# Calculated product of resistivity and mean free path and Drude plasma energy for a set of crystals of space group Immm

Tabulated are calculated product of resistivity and mean free path and Drude plasma energy (PBEsol, VASP) for 11 crystals of space group Immm. Mean atomic masses are taken from the formulas rather than computed.

| crystal | mean atomic mass (u) | resistivity × mean free path (×10⁻¹⁶ Ω m²) | Drude plasma energy (eV) |
|---|---|---|---|
| WMo3 | 118 | 6.6 | 8.230 |
| TaMo3 | 117 | 8.3 | 7.333 |
| ZrTa2C3 | 82 | 9.1 | 6.689 |
| Hf3C2N | 96 | 13.5 | 5.744 |
| CoMo3 | 87 | 7.0 | 5.669 |
| Hf2NbC3 | 81 | 12.3 | 5.307 |
| Y3Se2S | 76 | 13.6 | 5.294 |
| LuTiB4 | 44 | 12.2 | 5.134 |
| VCrB4 | 24 | 10.1 | 4.534 |
| ScMn2S3 | 42 | 17.1 | 3.865 |
| Y3Sb2P | 90 | 46.9 | 2.725 |

A higher Drude plasma energy tends to go with a smaller product of resistivity and mean free path. One departure: Hf3C2N exceeds VCrB4 in Drude plasma energy (5.744 eV against 4.534 eV), while its product of resistivity and mean free path of 13.5 ×10⁻¹⁶ Ω m² is larger than the 10.1 ×10⁻¹⁶ Ω m² of VCrB4. The Drude plasma energy is highest for WMo3, at 8.230 eV, and lowest for Y3Sb2P, at 2.725 eV.